# Grüneisen parameter, entropy at 298 K and Poisson's ratio for crystals of four elements

Each of the 9 crystals of four elements below appears with its Grüneisen parameter, entropy at 298 K and Poisson's ratio, computed with PET-OMAD-S in UPET.

| crystal | Grüneisen parameter at 300 K | entropy at 298 K (J/(K·mol of atoms)) | Poisson's ratio |
|---|---|---|---|
| Al3NiPtRh (P4mm) | 2.4 | 29.6 | 0.3557 |
| Y2ScAlN4 (R-3m) | 2.2 | 18.2 | 0.2563 |
| Mg4Ag3PdSb4 (P-43m) | 2.0 | 38.8 | 0.3591 |
| HfTi2CN2 (I4/mmm) | 1.8 | 17.6 | 0.2319 |
| Y3ScPt4Sb4 (P-43m) | 1.7 | 37.9 | 0.2891 |
| YScNi2Bi2 (P-4m2) | 1.7 | 36.1 | 0.2434 |
| Hf2TiC2N (P-3m1) | 1.5 | 17.9 | 0.2048 |
| LiGa2AgTe4 (I-4) | 0.9 | 41.3 | 0.3149 |
| ZnCdTeSe (Pmm2) | 0.7 | 42.5 | 0.3351 |

Where the entropy at 298 K is higher, the Poisson's ratio is in most cases higher too. One case against the tendency: Y3ScPt4Sb4, with a higher entropy at 298 K than Al3NiPtRh (37.9 J/(K·mol of atoms) against 29.6 J/(K·mol of atoms)), has a Poisson's ratio of 0.2891, which is lower than the 0.3557 of Al3NiPtRh.

A further exception is found for ZnCdTeSe and Mg4Ag3PdSb4: ZnCdTeSe has the higher entropy at 298 K (42.5 J/(K·mol of atoms) against 38.8 J/(K·mol of atoms)), yet its Poisson's ratio is lower, at 0.3351 compared with 0.3591 for Mg4Ag3PdSb4. Of all entries, Mg4Ag3PdSb4 has the highest Poisson's ratio (0.3591) and Hf2TiC2N the lowest (0.2048).